For 14 films with (11-20) faces, the ionisation energy, electron affinity and band gap were calculated with HSE06+D3(BJ), using VASP, and the results are collected in the following table. The geometries entering these calculations come from an earlier relaxation with PBE.

| crystal | crystal structure | film | ionisation energy (eV) | electron affinity (eV) | band gap (eV) |
|---|---|---|---|---|---|
| LiCl(11-20) | wurtzite | 5.9 Å | 8.450 | 1.4 | 7.05 |
| MgZnO2(11-20) | P3m1 | 6.6 Å | 6.948 | 3.1 | 3.82 |
| RbKH2(11-20) | R-3m | 8.3 Å | 4.017 | 0.9 | 3.14 |
| Al4AsP3(11-20) | R3m | 3.9 Å | 6.439 | 3.5 | 2.96 |
| ZnCd2S3(11-20) | P3m1 | 6.1 Å | 6.600 | 3.7 | 2.94 |
| GaAgSbCl(11-20) | R3m | 4.4 Å | 5.967 | 3.1 | 2.82 |
| Al2GaAsP2(11-20) | P3m1 | 3.9 Å | 6.218 | 3.4 | 2.79 |
| Al3SbAsP(11-20) | P3m1 | 4.1 Å | 6.034 | 3.5 | 2.58 |
| Al2AsP(11-20) | R3m | 7.9 Å | 6.007 | 4.0 | 1.96 |
| Al2Ga2InAs5(11-20) | R3m | 8.2 Å | 5.521 | 3.8 | 1.77 |
| GaInAs2(11-20) | P3m1 | 8.4 Å | 5.496 | 3.7 | 1.75 |
| InN(11-20) | wurtzite | 7.1 Å | 5.982 | 4.7 | 1.28 |
| Ga2SiTe(11-20) | P3m1 | 6.2 Å | 5.331 | 4.3 | 1.08 |
| GdInN2(11-20) | R-3m | 5.2 Å | 3.855 | 3.6 | 0.22 |

The band gap and the electron affinity tend to move in opposite directions: where the band gap is larger, the electron affinity is usually smaller. Compare Al2AsP(11-20) with GdInN2(11-20). The band gap is larger for Al2AsP(11-20) (1.96 eV, against 0.22 eV), while the electron affinity of Al2AsP(11-20) is larger (4.0 eV, against 3.6 eV). Another case that does not follow the tendency concerns ZnCd2S3(11-20) and Al3SbAsP(11-20). ZnCd2S3(11-20) has the larger band gap of the two (2.94 eV compared with 2.58 eV), whereas its electron affinity is larger, at 3.7 eV compared with 3.5 eV for Al3SbAsP(11-20). The electron affinity is largest for InN(11-20), at 4.7 eV, and smallest for RbKH2(11-20), at 0.9 eV.